## Maximum atomic spin moment and distance to the site's neighbours for zinc-doped crystals that contain nickel

Below are maximum atomic spin moment and distance to the site's neighbours of 8 zinc-doped crystals that contain nickel, all computed with PBE in the unnamed plane-wave code.

| crystal | crystal structure | defect | max. spin moment of an atom (μB) | mean distance to neighbours (Å) |
|---|---|---|---|---|
| Fe3CoNi2 | Pmmm | Zn-doped, cell of 36 atoms | 2.64 | 2.558 |
| CoNiCu2 | Cm | Zn-doped, cell of 24 atoms | 1.65 | 2.557 |
| Ni | fcc | Zn-doped, cell of 27 atoms | 0.70 | 2.507 |
| Ni3Pt2 | C2/m | Zn-doped, cell of 30 atoms | 0.74 | 2.659 |
| Fe4Ni3Pt | Cmmm | Zn-doped, cell of 32 atoms | 2.72 | 2.560 |
| Fe4Co3Ni | Im-3m | Zn-doped, cell of 32 atoms | 2.77 | 2.498 |
| V3Co2NiSi3 | P3m1 | Zn-doped, cell of 36 atoms | 1.00 | 2.478 |
| Fe2Co2Ni3Pt | P4mm | Zn-doped, cell of 32 atoms | 2.94 | 2.593 |

Maximum atomic spin moment ranges from 0.70 μB for Zn-doped Ni to 2.94 μB for Zn-doped Fe2Co2Ni3Pt. Distance to the site's neighbours and maximum atomic spin moment are not clearly related in these data. For the 4 crystals that contain iron, the mean maximum atomic spin moment comes to 2.77 μB. The remaining crystals give 1.02 μB.